**Table of ionisation energy, minimum direct gap and electron affinity for sheets that contain sulfur**

The table lists the ionisation energy, minimum direct gap and electron affinity of 11 sheets that contain sulfur. All values were calculated with optB86b-vdW in VASP 6.6.1. Before these calculations, the structures were relaxed with another method. That method was PBE+D3(BJ).

| crystal | form | ionisation energy (eV) | minimum direct gap (eV) | electron affinity (eV) |
|---|---|---|---|---|
| ZrSnS4 | single layer | 6.65 | 0.870 | 6.4 |
| Hf2TiS6 | 2 layers | 6.25 | 0.520 | 5.8 |
| ZrS2 | single layer | 6.51 | 1.659 | 5.4 |
| ZrHfSe2S2 | single layer | 5.87 | 0.554 | 5.4 |
| ZrHfS4 | single layer | 6.49 | 1.112 | 5.4 |
| HfS2 | 2 layers | 6.45 | 1.994 | 5.3 |
| ZrHf2S6 | single layer | 6.49 | 1.713 | 5.3 |
| HfS3 | 2 layers | 6.03 | 1.112 | 5.0 |
| TaReS4 | single layer | 5.87 | 1.553 | 4.5 |
| GaS | 3 layers | 5.98 | 1.901 | 4.1 |
| MgAu2SiS4 | 2 layers | 5.47 | 1.826 | 3.7 |

The minimum direct gap ranges from 0.520 eV for Hf2TiS6 to 1.994 eV for HfS2. In most cases, the crystal with the larger electron affinity has the smaller minimum direct gap. ZrS2 and HfS3 form an exception. ZrS2 has the larger electron affinity of the two, with 5.4 eV against 5.0 eV. Its minimum direct gap, however, is larger, with 1.659 eV against 1.112 eV. Another counterexample involves HfS2 and TaReS4. Of the two, HfS2 has the larger electron affinity: 5.3 eV, while TaReS4 has 4.5 eV. Still, HfS2 has a minimum direct gap of 1.994 eV, which is larger than the 1.553 eV of TaReS4. In electron affinity, ZrHfS4 and HfS2 hardly differ (5.4 eV and 5.3 eV). In minimum direct gap they differ clearly (1.112 eV and 1.994 eV).